The band gaps listed here for 11 crystals that contain yttrium are calculated values (rSCAN, VASP 6.6.1). Structures were relaxed beforehand with PBE. The mean atomic mass is given by the formula rather than calculated.

```json
[
  {"crystal": "YTaO4 (P-4m2)", "mean atomic mass (u)": 55.6, "band gap (eV)": 2.8},
  {"crystal": "YTi3N4 (Pm-3m)", "mean atomic mass (u)": 36.1, "band gap (eV)": 0.0},
  {"crystal": "Ba2YTi3O8 (P4/mmm)", "mean atomic mass (u)": 45.4, "band gap (eV)": 0.0},
  {"crystal": "Y3Al2InN6 (P3m1)", "mean atomic mass (u)": 43.3, "band gap (eV)": 1.5},
  {"crystal": "YAlO3 (R-3c)", "mean atomic mass (u)": 32.8, "band gap (eV)": 5.6},
  {"crystal": "YScIn2N4 (C2)", "mean atomic mass (u)": 52.4, "band gap (eV)": 1.2},
  {"crystal": "YSc2InN4 (Pmm2)", "mean atomic mass (u)": 43.7, "band gap (eV)": 1.2},
  {"crystal": "NaYO2 (R-3m)", "mean atomic mass (u)": 36.0, "band gap (eV)": 5.0},
  {"crystal": "Y2Se2S (P-6m2)", "mean atomic mass (u)": 73.6, "band gap (eV)": 1.2},
  {"crystal": "YScIn2N4 (Pmm2)", "mean atomic mass (u)": 52.4, "band gap (eV)": 1.7},
  {"crystal": "LaY3O6 (R3)", "mean atomic mass (u)": 50.2, "band gap (eV)": 4.8}
]
```

Crystals that contain oxygen (5 in the table) average 3.6 eV in band gap, while the others average 1.1 eV. No pattern connecting band gap and mean atomic mass emerges from this table.